We report here the Debye temperature, minimum optical phonon frequency and density of 12 crystals that contain nickel. Each value comes from a SevenNet-l3i5 calculation run in SevenNet.

| crystal | structure | elastic Debye temperature (K) | min. optical phonon at Γ (cm⁻¹) | density (g/cm³) |
|---|---|---|---|---|
| MnCoNi2B4 | Pm | 601 | 152 | 7.0 |
| Al2Ni9Ge | P4/mmm | 453 | 97 | 8.0 |
| Al4CoNiRu2 | I4/mmm | 428 | 120 | 6.9 |
| Co3Ni2Pd | P-3m1 | 425 | 64 | 9.5 |
| Ni3RuSi3Ge | Pm | 389 | 127 | 6.9 |
| Fe2NiIr | P2/m | 374 | 32 | 12.5 |
| CoNi2Pt | P2/m | 369 | 69 | 12.6 |
| TaCoNiIr | Pmmm | 298 | 85 | 15.3 |
| NiAs3 | Im-3 | 293 | 73 | 6.4 |
| FeNiPt2 | P-6m2 | 284 | 54 | 15.4 |
| Zn3GaNi3Sb | Amm2 | 233 | 42 | 8.3 |
| Ni2AuSn | Ama2 | 190 | 37 | 11.8 |

The minimum optical phonon frequency and the Debye temperature tend to rise together: a higher minimum optical phonon frequency usually comes with a higher Debye temperature. Not every pair follows the rule. For TaCoNiIr the minimum optical phonon frequency is 85 cm⁻¹ and for Co3Ni2Pd it is 64 cm⁻¹, yet the Debye temperature of TaCoNiIr (298 K) is lower than that of Co3Ni2Pd (425 K). The mean Debye temperature is 317 K for the crystals outside the group of 5 that contain cobalt, and 424 K within that group. At the upper end of the Debye temperature column stands MnCoNi2B4 with 601 K. At the lower end stands Ni2AuSn with 190 K.